Mean nearest-neighbour distance and work function across films that contain tellurium

Listed are 9 films that contain tellurium with their mean nearest-neighbour distance and work function, as calculated with PBEsol in GPAW.

| crystal | crystal structure | film | mean nearest-neighbour distance (Å) | work function (eV) |
|---|---|---|---|---|
| NbTe2(010) | C2/m | 5.5 Å | 2.6729 | 5.151 |
| TaTe2(010) | C2/m | 7.2 Å | 2.6402 | 4.940 |
| NiTe(10-10) | NiAs type | 10.3 Å | 2.5638 | 4.673 |
| ZrMoTe8(100) | P422 | 6.5 Å | 2.8133 | 4.664 |
| GaInTe2(11-20) | R-3m | 8.5 Å | 2.7926 | 4.604 |
| InMo3Te3(0001) | P6_3/m | 4.6 Å | 2.7042 | 4.555 |
| PbTe(010) | NiAs type | 3.9 Å | 3.1031 | 4.428 |
| InTe(001) | rock salt | 9.2 Å | 3.0476 | 4.412 |
| TeSe(001) | P4/mmm | 9.4 Å | 2.7920 | 4.390 |

The largest work function is found for NbTe2(010) and the smallest work function for TeSe(001), at 5.151 eV and 4.390 eV. A larger work function generally goes with a smaller mean nearest-neighbour distance in this set. The trend does not hold for NbTe2(010) and NiTe(10-10). With 5.151 eV against 4.673 eV, the work function of NbTe2(010) is larger, while its mean nearest-neighbour distance, 2.6729 Å against 2.5638 Å, is larger.